## Volume per atom, density and formation energy in a set of crystals that contain titanium

What follows is a table of volume per atom, density and formation energy for 15 crystals that contain titanium, computed with WC in SIESTA.

```
crystal             volume per atom (Å³)  density (g/cm³)  formation energy (eV/atom)
TiWTe8 (P422)                       28.7             7.24                      -0.168
Ti3Hg (Pm-3n)                       16.9             8.43                      -0.264
TiAgS2 (P-3m1)                      16.9             5.41                      -1.057
Ti3Al (P6_3/mmc)                    16.2             4.37                      -0.295
ZrTiSi2 (Pmmm)                      16.0             5.05                      -0.591
Zr3Ti5Si8 (Pm)                      15.7             4.86                      -0.883
TiSi (I-4m2)                        15.6             4.04                      -0.336
TiTaSiGe (Pmmm)                     15.6             8.78                      -0.384
BaTiO3 (Amm2)                       12.8             6.07                      -3.389
Sr2TiSnO6 (Fm-3m)                   12.7             5.71                      -2.861
Sr2TiTaO6 (P4/mmm)                  12.5             6.64                      -3.385
TiTaO4 (Cmmm)                       11.1             7.31                      -3.129
Na2TiCrO6 (P4/mmm)                  10.6             3.79                      -2.260
TiNb7N8 (P2/m)                      10.5             8.01                      -1.485
TiSiO4 (I4_1md)                      9.1             4.24                      -2.916
```

By and large, the volume per atom is larger for crystals whose formation energy is higher. An exception shows up with TiNb7N8, whose formation energy of -1.485 eV/atom is higher than that of BaTiO3 (-3.389 eV/atom). Its volume per atom, 10.5 Å³, is nonetheless smaller than the 12.8 Å³ of BaTiO3. Splitting the table, the 6 crystals that contain oxygen average -2.990 eV/atom in formation energy, and the others -0.607 eV/atom.

Keep in mind that some of these crystals exist only on paper, and calculations of this kind cannot tell whether each one can be made.